Crystals that contain mercury compared by Young's modulus, Fermi velocity and density of states near the Fermi level

Calculations with PBE in GPAW 26.7.0 supplied the Young's modulus, Fermi velocity and density of states near the Fermi level for the 11 crystals that contain mercury listed here. Mean atomic masses follow from the chemical formulas and are therefore not computed quantities.

| crystal | Young's modulus (GPa) | mean Fermi velocity (×10⁵ m/s) | DOS within 0.2 eV of the Fermi level (states/eV per atom) | mean atomic mass (u) |
|---|---|---|---|---|
| Ag2Hg (P6/mmm) | 30 | 12.19 | 0.32 | 139 |
| HgTe (rock salt) | 44 | 7.49 | 0.62 | 164 |
| LiMgHgPd (F-43m) | 49 | 9.43 | 0.36 | 85 |
| LiMg2Hg (Heusler) | 67 | 11.20 | 0.26 | 64 |
| CuHg (CsCl type) | 54 | 13.96 | 0.27 | 132 |
| SrHg (CsCl type) | 38 | 6.13 | 0.67 | 144 |
| ZrCu2Hg (Heusler) | 128 | 5.52 | 0.35 | 105 |
| CaHg (CsCl type) | 51 | 7.63 | 0.60 | 120 |
| Ag3Hg (Cu3Au type) | 60 | 11.91 | 0.28 | 131 |
| Hg2Sn (antifluorite) | 5 | 9.65 | 0.40 | 173 |
| Hg2Pt (antifluorite) | 34 | 10.52 | 0.34 | 199 |

The Young's modulus ranges from 5 GPa for Hg2Sn to 128 GPa for ZrCu2Hg. A higher Young's modulus usually goes along with a lower mean atomic mass, although the pattern is not strict. One departure from the rule concerns Ag3Hg and LiMgHgPd. Although Ag3Hg has the higher Young's modulus (60 GPa, compared with 49 GPa), its mean atomic mass of 131 u is higher than the 85 u of LiMgHgPd.